### Table of computed minimum direct gap, electron affinity and ionisation energy for films that contain oxygen

Calculations with PBE+D3 in CP2K provided the minimum direct gap, electron affinity and ionisation energy of the 9 films that contain oxygen collected in the following table. Structural relaxation preceded these calculations and was performed with PBEsol.

```
crystal         crystal structure    film  minimum direct gap (eV)  electron affinity (eV)  ionisation energy (eV)
GeO2(0001)                 P3_221   5.7 Å                    1.941                     6.2                    8.07
CdSO4(100)                 Pmn2_1   6.5 Å                    3.474                     4.6                    7.71
LaBiSe2O(100)              P4/nmm   8.2 Å                    0.730                     4.1                    4.86
SnPbOF2(100)                 Pmmn  15.9 Å                    2.452                     3.5                    5.93
Mg2ZnO3(11-20)              P-3m1   9.0 Å                    1.364                     3.3                    4.69
MgZnO2(110)                P4/mmm   8.5 Å                    2.745                     3.3                    4.63
Li2GeO3(100)               Cmc2_1   9.6 Å                    3.804                     2.5                    6.32
LaAgO2(11-20)                R-3m   5.7 Å                    2.206                     1.6                    3.75
SrCa3O4(010)                 C2/m   6.9 Å                    2.231                     1.3                    3.50
```

Among the crystals in the table, Li2GeO3(100) has the largest minimum direct gap, at 3.804 eV, and LaBiSe2O(100) has the smallest minimum direct gap, at 0.730 eV. The values given here reveal no systematic dependence of the ionisation energy on the minimum direct gap.